Crystals that contain lead: density, volume per atom and band gap

This page lists the density, volume per atom and band gap of 14 crystals that contain lead. I calculated all values with PBE in CP2K.

| crystal | structure | density (g/cm³) | volume per atom (Å³) | band gap (eV) |
|---|---|---|---|---|
| KNaPbP2 | P-4m2 | 3.328 | 33.1 | 0.000 |
| Ca2SnPbO6 | I4/m | 5.923 | 14.1 | 0.605 |
| Si5Ge2Pb5 | Pmm2 | 6.245 | 29.3 | 0.000 |
| AlGePbH | P3m1 | 6.560 | 19.5 | 0.000 |
| BaTi2PbO6 | Amm2 | 6.640 | 13.4 | 2.523 |
| SnPb2Te2Se | Imm2 | 7.140 | 33.6 | 0.676 |
| CdPb2Se3 | Immm | 7.500 | 28.2 | 0.192 |
| Pb2SeS | Pmmm | 7.548 | 28.9 | 0.303 |
| Pb4Se3S | P4/mmm | 7.783 | 29.3 | 0.396 |
| Pb4TeSe3 | R-3m | 7.927 | 31.2 | 0.535 |
| HgPbS2 | R-3m | 8.056 | 24.3 | 0.168 |
| AlPb2SbO6 | P4/mmm | 8.514 | 12.9 | 0.199 |
| PbO2 | rutile | 8.870 | 14.9 | 0.000 |
| Nb6SiPb | Pm-3 | 9.088 | 18.1 | 0.000 |

Between band gap and density there is no clear pattern in this table. For the crystals that contain oxygen, 4 in all, the band gap averages 0.832 eV. For the remaining ones it averages 0.227 eV.

Volumes from PBE usually sit slightly above measured values, so the densities sit slightly below.